Computed band gaps of crystals that contain antimony

This log entry collects the band gaps of 10 crystals that contain antimony, calculated at the PBEsol level in GPAW 26.7.0. No relaxation was part of these runs. The structures had already been relaxed with PBE. Mean atomic mass comes from the chemical formula, not from the calculations. Expect the PBEsol band gaps to be on the small side compared with measurement.

| crystal | structure | mean atomic mass (u) | band gap (eV) |
|---|---|---|---|
| CrSb | NiAs type | 87 | 0.00 |
| Ga3In3Sb4As2 | Cm | 99 | 0.00 |
| InAg9SnSb | P4mm | 111 | 0.00 |
| VWSb2 | P-3m1 | 120 | 0.00 |
| AuSn2SbSe5 | P3m1 | 106 | 0.00 |
| Sc2BiSbTe4Se2 | Pm | 109 | 0.37 |
| Al3Ga2SbP4 | Cm | 47 | 0.65 |
| Al8GaInSb10 | Cm | 81 | 0.71 |
| B8BiSb3As4 | I-4m2 | 60 | 0.76 |
| CsSbF6 | R-3 | 46 | 4.88 |

There is a general tendency for a larger band gap to come with a lower mean atomic mass. Compared with CrSb, Sc2BiSbTe4Se2 has a larger band gap, 0.37 eV against 0.00 eV, and nevertheless a higher mean atomic mass, 109 u against 87 u.